For each of 8 crystals of space group Pmm2 the table gives Poisson's ratio, Young's modulus, Debye temperature and formation energy from MACE-MPA-0 calculations run in MACE 0.3.16.

\begin{tabular}{lrrrr}
\hline
crystal & Poisson's ratio & Young's modulus (GPa) & elastic Debye temperature (K) & formation energy (eV/atom) \\
\hline
HfNb2VN4 & 0.28 & 340.8 & 573.5 & -1.173 \\
Ba10Al10InSn & 0.25 & 46.0 & 213.2 & -0.315 \\
TaCrN2 & 0.28 & 370.6 & 560.7 & -0.691 \\
TiSnPb2O6 & 0.30 & 86.8 & 283.8 & -1.997 \\
ZrMoS2 & 0.30 & 208.3 & 462.1 & -0.920 \\
NbPtIrW & 0.32 & 334.4 & 357.4 & -0.426 \\
Si2Ge3Pb2C & 0.41 & 24.1 & 137.8 & 0.348 \\
CeAuBiSb & 0.29 & 77.4 & 188.4 & -0.628 \\
\hline
\end{tabular}

A higher Debye temperature generally goes with a higher Young's modulus here, though not in every case. Not every pair fits. Although the Debye temperature of HfNb2VN4 is higher than that of TaCrN2 (573.5 K, 560.7 K), its Young's modulus, 340.8 GPa, is lower than the 370.6 GPa of TaCrN2. The Debye temperature ranges from 137.8 K for Si2Ge3Pb2C to 573.5 K for HfNb2VN4.